I ran r2SCAN+D3(BJ) calculations in VASP on 15 crystals of space group P-6m2, and the table below collects their density and mean nearest-neighbour distance.

```json
[
  {"crystal": "TaWTe2S2", "density (g/cm³)": 8.54, "mean nearest-neighbour distance (Å)": 2.60},
  {"crystal": "AlInTe2", "density (g/cm³)": 4.90, "mean nearest-neighbour distance (Å)": 2.71},
  {"crystal": "TaNbMo2S8", "density (g/cm³)": 5.36, "mean nearest-neighbour distance (Å)": 2.43},
  {"crystal": "NbSe2", "density (g/cm³)": 6.37, "mean nearest-neighbour distance (Å)": 2.60},
  {"crystal": "GaInTe2", "density (g/cm³)": 5.50, "mean nearest-neighbour distance (Å)": 2.68},
  {"crystal": "ScB7N8", "density (g/cm³)": 2.45, "mean nearest-neighbour distance (Å)": 1.55},
  {"crystal": "TaSbI", "density (g/cm³)": 9.04, "mean nearest-neighbour distance (Å)": 2.85},
  {"crystal": "B6PN5", "density (g/cm³)": 2.25, "mean nearest-neighbour distance (Å)": 1.53},
  {"crystal": "AlB3N4", "density (g/cm³)": 2.24, "mean nearest-neighbour distance (Å)": 1.56},
  {"crystal": "AlB2N3", "density (g/cm³)": 2.29, "mean nearest-neighbour distance (Å)": 1.59},
  {"crystal": "NbMoSe4", "density (g/cm³)": 6.58, "mean nearest-neighbour distance (Å)": 2.56},
  {"crystal": "B2PN", "density (g/cm³)": 2.10, "mean nearest-neighbour distance (Å)": 1.68},
  {"crystal": "VReTe2S2", "density (g/cm³)": 7.15, "mean nearest-neighbour distance (Å)": 2.54},
  {"crystal": "Mo2Se3S", "density (g/cm³)": 6.45, "mean nearest-neighbour distance (Å)": 2.50},
  {"crystal": "WMoSe4", "density (g/cm³)": 8.04, "mean nearest-neighbour distance (Å)": 2.53}
]
```

- TaSbI has the largest mean nearest-neighbour distance here (2.85 Å), while B6PN5 has the smallest (1.53 Å).
- The mean nearest-neighbour distance and the density tend to rise together in this table.
- Compare AlInTe2 with WMoSe4: AlInTe2 has the larger mean nearest-neighbour distance (2.71 Å versus 2.53 Å), but a density (4.90 g/cm³) that is lower than that of WMoSe4 (8.04 g/cm³).